This table summarises the band gaps of 10 crystals that contain magnesium. The values are not measured but were calculated with r2SCAN in the unnamed code. The crystal structures had been relaxed beforehand with PBE. The column of mean atomic mass is obtained from the formula of each crystal rather than from the calculations.

<table>
<tr><th>crystal</th><th>structure</th><th>band gap (eV)</th><th>mean atomic mass (u)</th></tr>
<tr><td>Mg6BiSbAs2</td><td>Fmm2</td><td>0.53</td><td>62.64</td></tr>
<tr><td>Mg4CuO5</td><td>R-3m</td><td>0.00</td><td>24.08</td></tr>
<tr><td>MgIn5</td><td>P-62m</td><td>0.00</td><td>99.73</td></tr>
<tr><td>Mg3CdCu4O8</td><td>Amm2</td><td>0.00</td><td>35.47</td></tr>
<tr><td>MgCd3O4</td><td>Cm</td><td>0.72</td><td>53.19</td></tr>
<tr><td>Mg2ZnHgO4</td><td>Amm2</td><td>1.01</td><td>47.32</td></tr>
<tr><td>MgZnSe2</td><td>P4/mmm</td><td>0.00</td><td>61.91</td></tr>
<tr><td>Mg2ZrVS6</td><td>R3</td><td>0.00</td><td>38.31</td></tr>
<tr><td>Mg4Ta2O9</td><td>P-3c1</td><td>4.77</td><td>40.21</td></tr>
<tr><td>Mg2ZrTiS6</td><td>R3</td><td>1.35</td><td>38.01</td></tr>
</table>

Within this set of crystals, the mean atomic mass does not appear to depend on the band gap in any systematic way.